## Table: formation energies for crystals of space group Cmcm

Runs with PBEsol in VASP 6.6.1 give the formation energies of 14 crystals of space group Cmcm shown below. Unlike the other values, the mean atomic mass follows directly from the formula.

| crystal | formation energy (eV/atom) | mean atomic mass (u) |
|---|---|---|
| TlCu2Br3 | −0.5399 | 95.2 |
| HfAl2O5 | −3.2603 | 39.1 |
| YAlSi | −0.6897 | 48.0 |
| Hf2Ag | 0.0462 | 155.0 |
| LaSn4 | −0.5135 | 122.8 |
| Pb3Te2S | −0.3844 | 151.5 |
| ScZnPd | −0.7142 | 72.3 |
| Ti3O5 | −3.0639 | 27.9 |
| AgCl | −0.3996 | 71.7 |
| Ca3Sn2O7 | −2.4522 | 39.1 |
| TiSi | −0.8486 | 38.0 |
| ZrTi2N3 | −1.8941 | 38.2 |
| Ti3Sn | −0.3584 | 65.6 |
| K2FeO3 | −1.4888 | 30.3 |

The highest formation energy belongs to Hf2Ag (0.0462 eV/atom), the lowest to HfAl2O5 (−3.2603 eV/atom). A higher formation energy mostly goes with a higher mean atomic mass. Compare K2FeO3 with HfAl2O5: the formation energy of K2FeO3 is higher at −1.4888 eV/atom (against −3.2603 eV/atom), but its mean atomic mass of 30.3 u is lower than the 39.1 u of HfAl2O5. A further exception involves Ti3Sn and TlCu2Br3. Of the two, Ti3Sn has the higher formation energy (−0.3584 eV/atom versus −0.5399 eV/atom) and yet the lower mean atomic mass (65.6 u versus 95.2 u). Crystals that contain oxygen (4 in the table) average −2.5663 eV/atom in formation energy, against −0.6296 eV/atom for the others.